# Electron affinity, minimum direct gap and ionisation energy across films with (110) faces that contain nitrogen

For 9 films with (110) faces that contain nitrogen, the table gives the electron affinity, minimum direct gap and ionisation energy as calculated with PBE in CP2K. The geometries used here were relaxed with PBEsol beforehand.

\begin{tabular}{lrrrrr}
\hline
crystal & crystal structure & film & electron affinity (eV) & minimum direct gap (eV) & ionisation energy (eV) \\
\hline
YAl2N3(110) & Cmc2\_1 & 10.0 Å & 1.605 & 2.09 & 3.695 \\
YScInN3(110) & I4mm & 9.4 Å & 2.794 & 0.89 & 3.688 \\
AlN(110) & zinc blende & 6.2 Å & 3.317 & 2.71 & 5.779 \\
YSc4N5(110) & I4/m & 15.3 Å & 3.568 & 0.34 & 3.858 \\
YSc4InN6(110) & – & 9 Å, In at the surface & 3.731 & 0.46 & 4.194 \\
YSc4AlN6(110) & – & 9 Å, Al at the surface & 3.787 & 0.27 & 4.062 \\
YSc4GaN6(110) & – & 9 Å, Ga at the surface & 4.000 & 0.38 & 4.375 \\
GaN(110) & – & 11 Å, Ga at the surface & 4.162 & 1.60 & 5.726 \\
Ga5B2N7(110) & – & 11 Å, B at the surface & 4.877 & 1.59 & 6.200 \\
\hline
\end{tabular}

Ga5B2N7(110) has the highest ionisation energy in the table, 6.200 eV, and YScInN3(110) the lowest ionisation energy, 3.688 eV. A larger electron affinity tends to go with a higher ionisation energy. YSc4AlN6(110) goes against this: its electron affinity is larger than that of AlN(110) (3.787 eV against 3.317 eV), yet its ionisation energy is lower (4.062 eV against 5.779 eV). The ionisation energy averages 3.979 eV among the 6 crystals that contain yttrium and 5.902 eV among the rest.